### Calculated Poisson's ratio and bulk modulus of crystals of space group P31m

We calculated the Poisson's ratio and bulk modulus of 14 crystals of space group P31m using SevenNet-l3i5 as implemented in SevenNet. The table below collects the values.

| crystal | Poisson's ratio | bulk modulus (GPa) |
|---|---|---|
| MgZn5O6 | 0.36 | 127.35 |
| Si5SnC6 | 0.25 | 198.21 |
| B6Sb3AsP2 | 0.27 | 139.88 |
| In6AsN5 | 0.34 | 102.27 |
| Mg2ZnCd3Te6 | 0.35 | 36.17 |
| Si6GeSn5 | 0.27 | 49.10 |
| Si6Ge5Sn | 0.28 | 63.01 |
| TaNb2Si9C12 | 0.30 | 192.10 |
| Rb3As5O9 | 0.31 | 13.73 |
| Si6SnC5 | 0.25 | 114.17 |
| Zr2TaSi9C12 | 0.32 | 187.36 |
| Ta2NbSi9C12 | 0.29 | 191.91 |
| Ga5InAs6 | 0.28 | 54.09 |
| ZrTa2Si9C12 | 0.30 | 192.03 |

Among these crystals, Si5SnC6 had the highest bulk modulus, at 198.21 GPa, and Rb3As5O9 the lowest, at 13.73 GPa. In this table, the Poisson's ratio and the bulk modulus showed no clear relation to each other. Averaged over the 6 crystals that contain carbon, the bulk modulus came to 179.30 GPa. For the others it was 73.20 GPa.